Outward shift of the neighbours and maximum shift of a host atom of chlorine vacancies

This entry covers 8 chlorine vacancies. Their outward shift of the neighbours and maximum shift of a host atom come from MACE-MPA-0+D3(BJ) calculations run in MACE.

| crystal | crystal structure | defect | mean outward shift of neighbours (Å) | max. shift of a host atom (Å) |
|---|---|---|---|---|
| Ba2BiSbCl2O4 | Amm2 | Cl vacancy (4-fold site), cell of 29 atoms | 0.1 | 0.08 |
| Cs2NaAlCl6 | Fm-3m | Cl vacancy, cell of 29 atoms | 0.2 | 0.19 |
| BiTeCl | P6_3mc | Cl vacancy, cell of 23 atoms | -0.1 | 0.23 |
| BiCl | C2/m | Cl vacancy (site 2 of 2), cell of 23 atoms | -0.1 | 0.28 |
| AlCl3 | C2/m | Cl vacancy (site 1 of 2), −1.5% biaxial strain in the (001) plane, cell of 31 atoms | 0.3 | 0.29 |
| Rb2ZnNiCl6 | P-3m1 | Cl vacancy, cell of 29 atoms | 0.2 | 0.30 |
| KLaCl4 | R-3m | Cl vacancy (4-fold site), cell of 23 atoms | 0.3 | 0.38 |
| ScAlCl6 | R3 | Cl vacancy (site 2 of 2), cell of 31 atoms | 0.4 | 0.38 |

For the 3 crystals that contain bismuth, the mean maximum shift of a host atom is 0.20 Å, while the other crystals average 0.31 Å. Crystals with a larger maximum shift of a host atom mostly have a larger outward shift of the neighbours as well. The Cl vacancy in BiCl and the Cl vacancy in Cs2NaAlCl6 go against this: the Cl vacancy in BiCl has a maximum shift of a host atom of 0.28 Å and the Cl vacancy in Cs2NaAlCl6 one of 0.19 Å, but the outward shift of the neighbours is -0.1 Å for the Cl vacancy in BiCl and 0.2 Å for the Cl vacancy in Cs2NaAlCl6, so that of the Cl vacancy in BiCl is smaller.